# Table of lattice parameter a and formation energy: crystals of the CsCl type

For each of 15 crystals of the CsCl type, the table lists the lattice parameter a and formation energy. These are computed values, obtained with PET-OMat-S as implemented in UPET 0.3.1.

| crystal | a (Å) | formation energy (eV/atom) |
|---|---|---|
| GaFe | 2.89 | -0.0393 |
| CuRh | 2.97 | 0.1585 |
| CuIr | 2.98 | 0.3060 |
| AlRh | 3.00 | -1.0855 |
| GaRu | 3.03 | -0.2547 |
| RhW | 3.13 | 0.3942 |
| AgRu | 3.15 | 0.8726 |
| TaSi | 3.15 | -0.0824 |
| TiAl | 3.18 | -0.2690 |
| ZnAg | 3.18 | -0.0521 |
| YNi | 3.38 | -0.3802 |
| PtBi | 3.52 | -0.0358 |
| YBi | 3.89 | -0.6077 |
| NaSr | 4.50 | 0.0245 |
| SrCa | 4.56 | 0.0303 |

In this table, the lattice parameter a and the formation energy show no clear relation. Of the crystals in the table, AgRu has the highest formation energy (0.8726 eV/atom) and AlRh the lowest (-1.0855 eV/atom).